# Mean nearest-neighbour distance, lattice parameter c and minimum direct gap for a set of crystals of space group R-3m

For 6 crystals of space group R-3m, the mean nearest-neighbour distance, lattice parameter c and minimum direct gap were calculated with PBEsol+U, using Quantum ESPRESSO 7.5, and the results are collected in the following table.

| crystal | mean nearest-neighbour distance (Å) | c (Å) | minimum direct gap (eV) |
|---|---|---|---|
| ScAgO2 | 2.0683 | 18.45 | 2.703 |
| ScAuO2 | 2.0530 | 18.19 | 1.829 |
| InCuO2 | 1.9286 | 17.42 | 1.329 |
| CuScO2 | 1.9028 | 17.08 | 2.833 |
| GaCuO2 | 1.8941 | 17.23 | 2.352 |
| LiScO2 | 1.8515 | 16.91 | 3.855 |

Of the crystals listed, ScAgO2 has the largest mean nearest-neighbour distance (2.0683 Å), while LiScO2 has the smallest mean nearest-neighbour distance (1.8515 Å). If the crystals are compared pairwise, the one with the larger mean nearest-neighbour distance mostly also has the larger lattice parameter c. Exceptions do occur. For CuScO2, a mean nearest-neighbour distance of 1.9028 Å is found together with a lattice parameter c of 17.08 Å, and for GaCuO2, a mean nearest-neighbour distance of 1.8941 Å together with a lattice parameter c of 17.23 Å. Thus CuScO2 has the larger mean nearest-neighbour distance, but its lattice parameter c is smaller.